Using VASP 6.6.1 at the SCAN level, we calculated the mean nearest-neighbour distance and density of 8 crystals that contain tin. The table summarizes the results. Unlike the other columns, the mean atomic mass comes directly from the formula, not from the calculations.

\begin{tabular}{lrrrr}
\hline
crystal & structure & mean atomic mass (u) & mean nearest-neighbour distance (Å) & density (g/cm³) \\
\hline
Ge5Sn3 & Cm & 90 & 2.5615 & 5.46 \\
BaSnO3 & Imma & 61 & 2.2363 & 7.16 \\
SnSeS & Imma & 77 & 2.6274 & 5.03 \\
BaSnS3 & Imma & 70 & 2.6717 & 4.61 \\
SnPbSe2 & R-3m & 121 & 3.0249 & 7.15 \\
Si4Ge5Sn & Imm2 & 59 & 2.4178 & 4.37 \\
MgSnN2 & P3m1 & 43 & 2.0467 & 5.07 \\
Ge2Sn3 & Cm & 100 & 2.6362 & 5.52 \\
\hline
\end{tabular}

Crystals with a larger mean nearest-neighbour distance tend to have a higher mean atomic mass as well. Compared with Ge5Sn3, BaSnS3 has a larger mean nearest-neighbour distance, 2.6717 Å against 2.5615 Å, and nevertheless a lower mean atomic mass, 70 u against 90 u. With 3.0249 Å, SnPbSe2 shows the largest mean nearest-neighbour distance. MgSnN2 shows the smallest, with 2.0467 Å.